We calculated the density, density of states near the Fermi level and mean nearest-neighbour distance of 9 crystals that contain indium using r2SCAN as implemented in GPAW 26.7.0. The table below collects the values. The column of mean atomic masses derived from the formulas, not from the calculations.

<table>
<tr><th>crystal</th><th>structure</th><th>density (g/cm³)</th><th>DOS within 0.2 eV of the Fermi level (states/eV per atom)</th><th>mean nearest-neighbour distance (Å)</th><th>mean atomic mass (u)</th></tr>
<tr><td>In2S</td><td>Pn-3m</td><td>3.29</td><td>0.99</td><td>2.78</td><td>87.2</td></tr>
<tr><td>In2Ni6BiSb</td><td>Pmm2</td><td>9.61</td><td>0.54</td><td>2.50</td><td>91.3</td></tr>
<tr><td>GaIn2</td><td>CdI2 type</td><td>7.01</td><td>0.36</td><td>3.13</td><td>99.8</td></tr>
<tr><td>AlInGe4N2</td><td>P-6m2</td><td>5.46</td><td>0.27</td><td>2.37</td><td>57.5</td></tr>
<tr><td>Sr3Hf3In2C2</td><td>P-4m2</td><td>7.50</td><td>0.25</td><td>2.57</td><td>105.2</td></tr>
<tr><td>InAu2</td><td>P6_3/mmc</td><td>14.68</td><td>0.25</td><td>2.81</td><td>169.6</td></tr>
<tr><td>InBC</td><td>P6_3/mmc</td><td>6.19</td><td>0.23</td><td>2.04</td><td>45.9</td></tr>
<tr><td>InBi</td><td>P4/nmm</td><td>8.57</td><td>0.22</td><td>3.08</td><td>161.9</td></tr>
<tr><td>NaInO</td><td>P4/mmm</td><td>5.15</td><td>0.20</td><td>2.27</td><td>51.3</td></tr>
</table>

Among these crystals, GaIn2 had the largest mean nearest-neighbour distance, at 3.13 Å, and InBC the smallest, at 2.04 Å. Where the mean nearest-neighbour distance was larger, the mean atomic mass was usually higher too.

A counterexample came from GaIn2 and InAu2: with 3.13 Å the mean nearest-neighbour distance of GaIn2 was larger than the 2.81 Å of InAu2, but its mean atomic mass of 99.8 u was lower than 169.6 u. Similar mean nearest-neighbour distances did not mean similar mean atomic masses: In2S and InAu2 had 2.78 Å and 2.81 Å, but 87.2 u and 169.6 u. These results did not reveal which crystals could be made in practice. Some of them existed only on paper.